The table below holds lattice parameter a and density for 6 crystals of space group I2_12_12_1 that contain tin. All values were calculated with MACE-MPA-0 using MACE.

| crystal | a (Å) | density (g/cm³) |
|---|---|---|
| SnSeS | 5.884 | 4.1 |
| Si3Ge4Sn | 5.695 | 4.4 |
| SiSn | 6.009 | 4.5 |
| ZnSnAsP | 5.804 | 4.9 |
| BeSnTeC | 5.223 | 5.8 |
| Hf3SnO8 | 5.673 | 7.6 |

Where the density is higher, the lattice parameter a is mostly smaller. Counterexample: density of SiSn is higher than that of SnSeS (4.5 g/cm³, 4.1 g/cm³), yet the lattice parameter a of SiSn is larger (6.009 Å, 5.884 Å). Of all entries, SiSn has the largest lattice parameter a and BeSnTeC the smallest (6.009 Å and 5.223 Å).